# Elastic constant C12 and volume per atom of crystals of space group Fm-3m

For 12 crystals of space group Fm-3m I computed the elastic constant C12 and volume per atom with r2SCAN. The calculations were carried out in VASP 6.6.1, and the table summarizes the results. The mean atomic mass column requires no calculation, as it is determined by the formula of each crystal.

```
crystal    mean atomic mass (u)  C12 (GPa)  volume per atom (Å³)
BaNb2PbO6                    63        116                  13.6
Ba2TiMoO6                    51        114                  13.0
Ba2NiWO6                     61        113                  13.2
Ba2TiNbO6                    51        108                  13.5
Ba2InOsO6                    68         98                  14.1
Sr2FeBiO6                    54         97                  13.4
Ca6SiSnN2                    42         39                  22.8
Ca6SiGeN2                    37         37                  22.1
Ca6SiBiN2                    51         30                  22.7
Sr6BiAsN2                    84         19                  27.6
Rb2ZrCl6                     53         11                  29.4
Cs2SnCl6                     66          9                  31.8
```

As a rule, though not without exception, a crystal with a higher elastic constant C12 has a smaller volume per atom here. The trend breaks down for BaNb2PbO6 relative to Ba2NiWO6. Its elastic constant C12 is higher, at 116 GPa against 113 GPa, but its volume per atom is larger, at 13.6 Å³ against 13.2 Å³. I find the highest elastic constant C12 for BaNb2PbO6 (116 GPa) and the lowest elastic constant C12 for Cs2SnCl6 (9 GPa).